Listed below are 12 aluminium-doped crystals that contain oxygen together with their change in volume per atom and maximum gap near the Fermi level. These values were obtained from r2SCAN+D3(BJ) calculations in the unnamed plane-wave code.

```
crystal      crystal structure                      defect  change in volume (%)  max. gap near the Fermi level (eV)
Cd3Cu2Sn3O8                 C2  Al-doped, cell of 32 atoms                 -0.81                                0.80
HgO                       Pnma  Al-doped, cell of 32 atoms                 -2.87                                1.13
ZnSn3O4                   I4mm  Al-doped, cell of 32 atoms                 -1.61                                1.33
Mg3Zn5O8                    Cm  Al-doped, cell of 32 atoms                  0.07                                2.17
GaInO3                P6_3/mmc  Al-doped, cell of 40 atoms                 -2.28                                2.36
MgZnO2                   P-4m2  Al-doped, cell of 32 atoms                  0.15                                2.54
GaBiTeO6                  P312  Al-doped, cell of 54 atoms                 -0.52                                2.90
Te6Br2O11                 Cmcm  Al-doped, cell of 38 atoms                 -0.76                                2.95
Mg3Zn2O5                  R-3m  Al-doped, cell of 70 atoms                  0.40                                3.21
YGaO3                   P6_3cm  Al-doped, cell of 30 atoms                 -0.85                                3.81
TiSiO4                   P-6m2  Al-doped, cell of 36 atoms                  1.86                                4.24
CaZnC2O6                   R-3  Al-doped, cell of 40 atoms                  0.87                                4.35
```

At 1.86 %, the change in volume per atom of Al-doped TiSiO4 is the largest in this set. That of Al-doped HgO, at -2.87 %, is the smallest. The data indicate that change in volume per atom and maximum gap near the Fermi level tend to increase together. A larger change in volume per atom is mostly accompanied by a larger maximum gap near the Fermi level. The tendency is not followed by Al-doped Mg3Zn5O8 and Al-doped YGaO3. Here Al-doped Mg3Zn5O8 has the larger change in volume per atom, 0.07 % compared with -0.85 %, while its maximum gap near the Fermi level of 2.17 eV is smaller than the value of 3.81 eV for Al-doped YGaO3.